### Poisson's ratio and Debye temperature across crystals of space group Im-3m

For 7 crystals of space group Im-3m, we calculated the Poisson's ratio and Debye temperature with PET-OMAD-S, using UPET 0.3.1, and collect the results here.

| crystal | Poisson's ratio | elastic Debye temperature (K) |
|---|---|---|
| InSb7 | 0.393 | 157 |
| Sc3ZrRu4 | 0.326 | 356 |
| Cs4IBr3 | 0.255 | 130 |
| Ti4FeRe3 | 0.340 | 350 |
| AlGa3Ir4 | 0.341 | 320 |
| Al3GaIr4 | 0.306 | 373 |
| Sc4CuAg3 | 0.328 | 292 |

Of all entries, Al3GaIr4 has the highest Debye temperature, at 373 K, and Cs4IBr3 the lowest, at 130 K. No clear link between Debye temperature and Poisson's ratio appears in these data.